Point defects in crystals that contain selenium: distance to the site's neighbours, change in volume per atom and maximum gap near the Fermi level

The data set covers 9 point defects in crystals that contain selenium. For each crystal it gives distance to the site's neighbours, change in volume per atom and maximum gap near the Fermi level, calculated with PBEsol using GPAW.

| crystal | crystal structure | defect | mean distance to neighbours (Å) | change in volume (%) | max. gap near the Fermi level (eV) |
|---|---|---|---|---|---|
| K2CdSe2O6 | R-3m | Al-doped, cell of 44 atoms | 1.703 | 0.20 | 3.50 |
| Cu2HgSiSe4 | I-4 | B-doped, cell of 32 atoms | 2.096 | -2.55 | 0.22 |
| Zn2SeS | R3m | P-doped, cell of 28 atoms | 2.288 | -1.00 | 1.37 |
| LiGa2CuSe4 | I-4 | Ge-doped, cell of 32 atoms | 2.536 | 1.05 | 0.38 |
| ZnCdSe2 | P3m1 | 12.5% Cl | 2.650 | 2.61 | 0.50 |
| ZnCd5SeS5 | P2 | Cl-doped, cell of 24 atoms | 2.727 | 2.45 | 0.90 |
| Cd2SeS | P3m1 | 25% Cl | 2.747 | 3.68 | 0.53 |
| Zn3CdTe2Se2 | Pm | In-doped, cell of 32 atoms | 2.803 | 2.31 | 0.50 |
| Na3AsSe3 | P2_13 | I-doped, cell of 28 atoms | 3.026 | 2.49 | 0.72 |

The maximum gap near the Fermi level ranges from 0.22 eV for B-doped Cu2HgSiSe4 to 3.50 eV for Al-doped K2CdSe2O6. No clear trend links maximum gap near the Fermi level and distance to the site's neighbours in these data.